### Values of maximum shift of a host atom and defect formation energy across point defects in crystals that contain hafnium

This table holds the maximum shift of a host atom and defect formation energy for 12 point defects in crystals that contain hafnium. None of it is measured: the numbers were computed with PET-OMat-S, using UPET 0.3.1.

```
crystal      crystal structure                                                             defect  max. shift of a host atom (Å)  defect formation energy (eV)
ZrHf2Se3S3                   –  Zr-on-Hf antisite (next to 5 S and 1 Se), sheet, cell of 27 atoms                            0.0                           0.1
Hf4C3N                    R-3m                    N-on-C antisite (site 1 of 2), cell of 32 atoms                            0.0                          -1.7
Hf4CN3                   Pm-3m                                  N-on-C antisite, cell of 32 atoms                            0.0                          -1.4
Hf2Ti2CN3                  R3m                  Hf-on-Ti antisite (next to 6 N), cell of 32 atoms                            0.0                          -0.2
Hf4Ti3IrSi8                 Pm                  Hf-on-Ti antisite (site 1 of 3), cell of 32 atoms                            0.1                           0.0
ZrHf3CN3                   R3m                         Hf vacancy (site 2 of 3), cell of 31 atoms                            0.1                           2.3
HfTiCN                     R3m                                        C vacancy, cell of 27 atoms                            0.1                           1.5
Hf2Al3Cu                    Cm                         Hf vacancy (site 2 of 2), cell of 35 atoms                            0.2                           2.5
HfNbO4                 P-42_1m                                       Hf vacancy, cell of 23 atoms                            0.3                           4.0
SrHfNi2Sb2                 R3m                                Ni-on-Hf antisite, cell of 24 atoms                            0.7                           2.6
Hf2Ti2P3                    R3                                   P interstitial, cell of 29 atoms                            1.0                           2.7
Hf3TeS5                      –                  Hf vacancy (6-fold site), sheet, cell of 26 atoms                            1.1                           6.1
```

Of all the entries, the Hf vacancy in Hf3TeS5 has the highest defect formation energy, at 6.1 eV, and the N-on-C antisite in Hf4C3N has the lowest, at -1.7 eV. On the whole, the maximum shift of a host atom goes up as the defect formation energy goes up. Expect some exceptions.

Take the Zr-on-Hf antisite in ZrHf2Se3S3 (defect formation energy 0.1 eV, maximum shift of a host atom 0.0 Å) and the Hf-on-Ti antisite in Hf4Ti3IrSi8 (defect formation energy 0.0 eV, maximum shift of a host atom 0.1 Å). The first has the higher defect formation energy, but its maximum shift of a host atom is smaller, which goes against the trend. Split the table in two: the 5 crystals that contain carbon average 0.1 eV in defect formation energy, and the rest average 2.6 eV. The defect energies refer to neutral defects, with atoms exchanged with the pure elements.